For 10 crystals of space group Pmmm that contain sulfur we collect here the volume per atom, formation energy and density, obtained from calculations with PBEsol in GPAW 26.7.0. The mean atomic mass column needs no calculation, since it is fixed by the formula of each crystal.

| crystal | volume per atom (Å³) | mean atomic mass (u) | formation energy (eV/atom) | density (g/cm³) |
|---|---|---|---|---|
| LiAlS2 | 21.157 | 25 | −0.891 | 1.924 |
| Sc2ZrAs2S2 | 20.610 | 56 | −1.386 | 4.548 |
| NiS3 | 13.839 | 39 | −0.009 | 4.646 |
| Ge3SnS4 | 20.149 | 58 | −0.318 | 4.788 |
| Ge4SeS3 | 19.583 | 58 | −0.280 | 4.936 |
| Ta2NbVS8 | 19.165 | 64 | −0.924 | 5.503 |
| Sn4SeS3 | 24.254 | 81 | −0.451 | 5.563 |
| Ge2Sn2Te3S | 26.548 | 100 | −0.186 | 6.236 |
| Sn8Te7S | 29.897 | 117 | −0.289 | 6.509 |
| Pb4SeS3 | 26.288 | 125 | −0.544 | 7.927 |

Of the crystals in the table, Sn8Te7S has the largest volume per atom, at 29.897 Å³, and NiS3 the smallest, at 13.839 Å³. The mean atomic mass and the volume per atom broadly go together: where the mean atomic mass is higher, the volume per atom is usually larger as well.

One exception is Ta2NbVS8: its mean atomic mass of 64 u is higher than that of LiAlS2 (25 u), but its volume per atom, 19.165 Å³, is smaller than the 21.157 Å³ of LiAlS2. A clear group trend appears in Ge4SeS3 19.583 Å³, Sn4SeS3 24.254 Å³, Pb4SeS3 26.288 Å³, where the volume per atom increases step by step as one element moves down its group. Averaged over the 4 crystals that contain tin, the volume per atom is 25.212 Å³, compared with 20.107 Å³ for the remaining ones.